Calculated values of Debye temperature, Poisson's ratio and mean nearest-neighbour distance are given below for 16 crystals that contain bismuth. All were obtained with MACE-MPA-0 using MACE.

| crystal | structure | elastic Debye temperature (K) | Poisson's ratio | mean nearest-neighbour distance (Å) |
|---|---|---|---|---|
| K2TaBiO6 | P4/mmm | 473.94 | 0.2087 | 2.2056 |
| Zr5Bi3P | P6_3/mcm | 311.83 | 0.2414 | 2.8560 |
| Y2BiSb | P4/mmm | 231.43 | 0.2506 | 3.1410 |
| ScBi | rock salt | 230.91 | 0.2612 | 3.0109 |
| LaLuBiP | R3m | 226.14 | 0.2782 | 2.9583 |
| KBiO2 | R-3m | 292.01 | 0.2814 | 2.5529 |
| Sr2VBiO6 | P4/mmm | 433.95 | 0.2854 | 2.1503 |
| Li2AgBi | Cmcm | 181.28 | 0.2862 | 2.8492 |
| ScGa2BiO6 | R3 | 421.03 | 0.3121 | 2.0200 |
| La3BiCl4O4 | I4mm | 250.91 | 0.3214 | 2.6169 |
| BiSbO4 | Cmmm | 377.36 | 0.3263 | 2.0703 |
| InBi | zinc blende | 132.72 | 0.3328 | 2.9419 |
| LuV2BiO8 | I-4 | 398.98 | 0.3338 | 1.8624 |
| Ni4BiAs3 | Pmm2 | 281.36 | 0.3507 | 2.4642 |
| Al2In2BiP3 | Pm | 229.32 | 0.3549 | 2.4990 |
| Cu3BiTe4 | I-42m | 119.63 | 0.4097 | 2.6361 |

The mean nearest-neighbour distance is mostly smaller where the Debye temperature is higher. An exception is formed by Y2BiSb and Cu3BiTe4: the Debye temperature of Y2BiSb (231.43 K) is higher than that of Cu3BiTe4 (119.63 K), yet its mean nearest-neighbour distance (3.1410 Å) is larger than that of Cu3BiTe4 (2.6361 Å). Also inconsistent with the tendency are the values for Zr5Bi3P and Al2In2BiP3. The mean nearest-neighbour distance of Zr5Bi3P is larger (2.8560 Å against 2.4990 Å), even though Zr5Bi3P has the higher Debye temperature (311.83 K against 229.32 K). The largest mean nearest-neighbour distance in the table is found for Y2BiSb (3.1410 Å), the smallest for LuV2BiO8 (1.8624 Å).